The table below gives the distance to the site's neighbours, density of states near the Fermi level and substitution energy of 18 tin-doped crystals, which I calculated with PBEsol in VASP 6.6.1.

\begin{tabular}{lrrrrr}
\hline
crystal & crystal structure & defect & mean distance to neighbours (Å) & DOS within 0.4 eV of the Fermi level (states/eV per atom) & substitution energy (eV) \\
\hline
Zr3HfN4 & R-3m & Sn-doped, cell of 32 atoms & 2.33 & 0.34 & 6.516 \\
Hf4CN3 & Pm-3m & Sn-doped, cell of 32 atoms & 2.36 & 0.30 & 6.483 \\
HfTi2CN2 & Imm2 & Sn-doped, cell of 30 atoms & 2.22 & 0.34 & 6.015 \\
TaC & rock salt & Sn-doped, cell of 32 atoms & 2.25 & 0.31 & 5.495 \\
Ti2NbN3 & I4/mmm & Sn-doped, cell of 30 atoms & 2.13 & 0.43 & 5.218 \\
NbMoN2 & P-6m2 & Sn-doped, cell of 36 atoms & 2.35 & 0.39 & 2.705 \\
WSi2 & I4/mmm & Sn-doped, cell of 27 atoms & 2.70 & 0.14 & 2.243 \\
Ru4AsP & P4mm & Sn-doped, cell of 24 atoms & 2.69 & 1.00 & 1.010 \\
TaNbAl6 & C2/m & Sn-doped, cell of 24 atoms & 2.88 & 0.21 & 0.977 \\
TiTaAl4 & Amm2 & Sn-doped, cell of 36 atoms & 2.89 & 0.46 & 0.924 \\
AlCu & R-3m & Sn-doped, cell of 32 atoms & 2.77 & 0.32 & 0.894 \\
AlGaAsN & R3m & Sn-doped, cell of 28 atoms & 2.57 & 0.11 & 0.657 \\
TiNbCo4 & F-43m & Sn-doped, cell of 24 atoms & 2.80 & 1.43 & 0.269 \\
MnCuSb & I-4m2 & Sn-doped, cell of 24 atoms & 2.59 & 0.39 & -0.064 \\
Cu2Sb & P4/nmm & Sn-doped, cell of 24 atoms & 2.74 & 0.29 & -0.067 \\
Al3InC3 & P-6m2 & Sn-doped, cell of 28 atoms & 2.08 & 0.28 & -0.078 \\
Li6Tl5Cd & P3m1 & Sn-doped, cell of 36 atoms & 3.13 & 0.33 & -0.294 \\
RuO2 & P4\_2/mnm & Sn-doped, cell of 24 atoms & 2.06 & 0.63 & -0.972 \\
\hline
\end{tabular}

Of all entries, Sn-doped Li6Tl5Cd shows the largest distance to the site's neighbours (3.13 Å) and Sn-doped RuO2 the smallest (2.06 Å). The substitution energy and the distance to the site's neighbours do not follow each other in any clear way here. The 4 crystals that contain carbon have a mean distance to the site's neighbours of 2.23 Å, against 2.62 Å for the others. The defects are neutral, and their energies are for atoms exchanged with the pure elements.